The table lists the minimum direct gap and electronic permittivity of 6 crystals of four elements, calculated with LDA in VASP 6.6.1. Structure relaxation had been done separately with PBE. The mean atomic mass is given by the composition and needs no calculation.

| crystal | structure | mean atomic mass (u) | minimum direct gap (eV) | electronic relative permittivity |
|---|---|---|---|---|
| ScAlInN3 | P3m1 | 38.1 | 2.11 | 8.39 |
| KNaH2S2 | Pm | 21.4 | 2.56 | 3.09 |
| MgPbSeS | R3m | 85.6 | 2.01 | 7.19 |
| ScAl2InN4 | P3m1 | 33.7 | 1.61 | 5.90 |
| ZnPbSeS | R3m | 95.9 | 1.31 | 9.31 |
| TaSi2BiO8 | I-4m2 | 47.8 | 1.63 | 4.85 |

A higher electronic permittivity mostly goes with a higher mean atomic mass in this table. Compared with MgPbSeS, ScAlInN3 goes against the tendency. Its electronic permittivity is higher (8.39 against 7.19), but its mean atomic mass is lower (38.1 u against 85.6 u). The values of electronic permittivity span from 9.31 for ZnPbSeS down to 3.09 for KNaH2S2.